The table lists the lattice parameter c, volume per atom and density of 9 crystals of space group P-6 that contain carbon, which I calculated with MACE-MPA-0 in MACE 0.3.16.

```
crystal    c (Å)  volume per atom (Å³)  density (g/cm³)
TaRuC2      5.79                  11.3            11.26
TaNb2V3C6   5.84                  11.4             7.18
TaNbCN      5.99                  11.8            10.53
HfMoCN      5.94                  11.9            10.49
Ta5NbC6     6.06                  12.3            12.03
TaNb5C6     6.03                  12.4             7.98
TaNbC2      6.07                  12.5             9.88
Ca2Hg2TeC   8.43                  24.1             7.13
Sr2Hg2TeC   8.76                  27.0             7.33
```

At the top of the range in volume per atom is Sr2Hg2TeC with 27.0 Å³, at the bottom TaRuC2 with 11.3 Å³. The lattice parameter c and the volume per atom tend to go together: a larger lattice parameter c mostly comes with a larger volume per atom. TaNbCN and HfMoCN go against this. TaNbCN has the larger lattice parameter c of the two (5.99 Å against 5.94 Å), but its volume per atom of 11.8 Å³ is smaller than the 11.9 Å³ of HfMoCN. Taking the 6 crystals that contain tantalum separately, I get a mean volume per atom of 12.0 Å³. The other crystals average 21.0 Å³.